All entries are calculated values: the surface energy and density of states near the Fermi level of 6 films with (11-20) faces, computed with PW91 using SIESTA 5.4.2.

| crystal | crystal structure | film | surface energy (J/m²) | DOS within 0.2 eV of the Fermi level (states/eV per atom) |
|---|---|---|---|---|
| SiGe2Pb3(11-20) | P3m1 | 6.8 Å | 0.45 | 0.402 |
| Zr2CN(11-20) | R-3m | 4.9 Å | 3.20 | 0.419 |
| CoCu(11-20) | WC type | 4.9 Å | 2.31 | 1.099 |
| IrRu(11-20) | R-3m | 8.1 Å | 3.12 | 1.356 |
| Ti4PdSi(11-20) | P-6m2 | 4.5 Å | 1.90 | 1.912 |
| Ti(11-20) | P6/mmm | 6.8 Å | 2.20 | 1.958 |

A comparison of the density of states near the Fermi level and surface energy columns reveals no consistent trend. Among these crystals, Zr2CN(11-20) has the highest surface energy (3.20 J/m²) and SiGe2Pb3(11-20) the lowest surface energy (0.45 J/m²).